**Table of formation energy and density of states near the Fermi level for crystals of space group Pm that contain tin**

Listed below are 19 crystals of space group Pm that contain tin with their formation energy and density of states near the Fermi level. All values were computed with PBEsol using GPAW.

\begin{tabular}{lrr}
\hline
crystal & formation energy (eV/atom) & DOS within 0.2 eV of the Fermi level (states/eV per atom) \\
\hline
Co2Pt2SiSn3 & -0.374 & 0.52 \\
SiGe3Sn4 & 0.046 & 0.03 \\
SiGe4Sn2Pb & 0.148 & 0.09 \\
Co3W3Si2GeSn & -0.034 & 0.64 \\
NiCu2Ag3Sn2 & 0.014 & 0.36 \\
NiAg4PdSn2 & -0.094 & 0.44 \\
Ni3Ag3Sn2 & -0.010 & 0.51 \\
Ni3CuAg2Sn2 & -0.062 & 0.48 \\
Cd3Pt3Sn2 & -0.300 & 0.33 \\
In3Pt3Sn2 & -0.353 & 0.33 \\
Cu2Ag3AuSn2 & -0.011 & 0.27 \\
Zn3Ag3GeSn & 0.070 & 0.29 \\
Cu5PdSn2 & -0.136 & 0.30 \\
CuSnBi2 & 0.110 & 0.52 \\
CuAg4AuSn4 & 0.028 & 0.32 \\
Cu2Ag3PdSn2 & -0.106 & 0.31 \\
Ag4AuPdSn2 & -0.149 & 0.31 \\
CoNi3Cu2Sn2 & -0.092 & 0.71 \\
CoAg4PdSn2 & -0.015 & 0.58 \\
\hline
\end{tabular}

No clear relation between formation energy and density of states near the Fermi level appears in this table.